Listed below are 17 crystals of four elements together with their elastic constant C44, volume per atom and minimum optical phonon frequency, as calculated with SevenNet-0 using SevenNet. The column with the mean atomic mass is derived from the formula and not from any calculation.

| crystal | structure | C44 (GPa) | volume per atom (Å³) | min. optical phonon at Γ (cm⁻¹) | mean atomic mass (u) |
|---|---|---|---|---|---|
| Cs2CuAsI6 | Fm-3m | 8.5 | 39.070 | −68.17 | 116.57 |
| AlGaCdSe4 | I-4 | 22.4 | 26.905 | 58.21 | 75.00 |
| AlGaIn2Se6 | P-6m2 | 17.9 | 25.425 | −77.03 | 80.02 |
| LaIn2SiGe | I4mm | 1.6 | 24.704 | 31.25 | 93.85 |
| LaNbSn2O6 | R-3 | 38.3 | 15.947 | −59.05 | 56.52 |
| TaAl5CuMo | P4/mmm | 39.8 | 15.253 | 77.41 | 59.42 |
| MgIn2N2F2 | F-43m | 32.7 | 14.999 | 16.50 | 45.71 |
| AlCuAgPt | F-43m | 15.3 | 14.978 | 106.07 | 98.37 |
| Al5CuWMo | P4/mmm | 36.1 | 14.802 | 80.82 | 59.78 |
| Si3GeSnC3 | R3m | 47.5 | 14.088 | 66.70 | 38.95 |
| BaRu2PbO6 | P4/mmm | 58.4 | 13.124 | −102.80 | 64.27 |
| Co2Cu4PtRu | P4mm | 46.6 | 12.393 | 45.30 | 83.53 |
| Sr2TiCrO6 | Fm-3m | 77.4 | 11.872 | −56.65 | 37.11 |
| ZrHf2NbO8 | P-42m | 26.5 | 11.297 | 42.83 | 55.76 |
| ZrAlMo4N6 | P-3m1 | 81.1 | 10.351 | −73.10 | 48.84 |
| Sc2Al3GaN6 | P4mm | 166.6 | 9.764 | 52.15 | 27.05 |
| Li2GaBC2 | P-6m2 | 35.8 | 9.694 | −218.22 | 19.74 |

- Among these crystals, Sc2Al3GaN6 has the highest elastic constant C44, at 166.6 GPa, and LaIn2SiGe the lowest, at 1.6 GPa.
- A crystal with a higher elastic constant C44 usually has a smaller volume per atom, with some exceptions.
- The comparison of BaRu2PbO6 with Li2GaBC2 departs from the trend: the elastic constant C44 is 58.4 GPa for BaRu2PbO6 and 35.8 GPa for Li2GaBC2, but the volume per atom is 13.124 Å³ and 9.694 Å³, so BaRu2PbO6 has the larger value.
- Averaged over the 3 crystals that contain nitrogen, the elastic constant C44 is 93.5 GPa. For the remaining crystals the mean is 33.7 GPa.

In the phonon table, negative frequencies denote imaginary modes. An imaginary mode shows that the structure is not stable in this form.